A table of work function and density of states near the Fermi level for films that contain aluminium

Each row of the table below is one of 18 films that contain aluminium. The columns give the work function and density of states near the Fermi level, which we calculated with r2SCAN in GPAW. Before these calculations, the crystal structures had been relaxed with PBEsol.

| crystal | crystal structure | film | work function (eV) | DOS within 0.2 eV of the Fermi level (states/eV per atom) |
|---|---|---|---|---|
| Ti2AlGa(110) | Pmmm | 9.2 Å | 4.375 | 1.0 |
| TaAlCo2(110) | P4/mmm | 7.9 Å | 4.604 | 0.9 |
| AlNiCuRh(110) | Pmm2 | 4.3 Å | 4.916 | 0.9 |
| Al2GaCo3(110) | P4/mmm | 6.0 Å | 4.892 | 0.8 |
| TaAlRu2(110) | P4/mmm | 6.5 Å | 4.734 | 0.7 |
| TiAl3CuPt(010) | Amm2 | 5.5 Å | 4.189 | 0.5 |
| AlPt(001) | P2_13 | 4.9 Å | 4.715 | 0.5 |
| TiAl2(010) | – | 12 Å, Al at the surface | 4.309 | 0.4 |
| Al2CuAg(110) | P4mm | 9.9 Å | 4.425 | 0.4 |
| Al3NiCu2(10-10) | – | 7 Å, Al at the surface | 4.403 | 0.4 |
| Al2Pt3Ge(001) | – | 7 Å, Ge at the surface | 4.665 | 0.3 |
| MgAl2Cu(001) | Cmcm | 14.1 Å | 4.341 | 0.3 |
| Al2Cu3(001) | – | 8 Å, Al at the surface | 4.371 | 0.3 |
| Al4CuPt(101) | P4/mmm | 6.7 Å | 4.261 | 0.3 |
| Al5Cu2(110) | – | 10 Å, Cu at the surface | 4.272 | 0.3 |
| Al3Cu2Ir(100) | Cmmm | 6.3 Å | 4.658 | 0.3 |
| AlAu2(001) | I4/mmm | 17.5 Å | 4.872 | 0.2 |
| AlB2(10-11) | P6/mmm | 12.2 Å | 4.512 | 0.1 |

Sorting the crystals by density of states near the Fermi level did not put the work function in any clear order.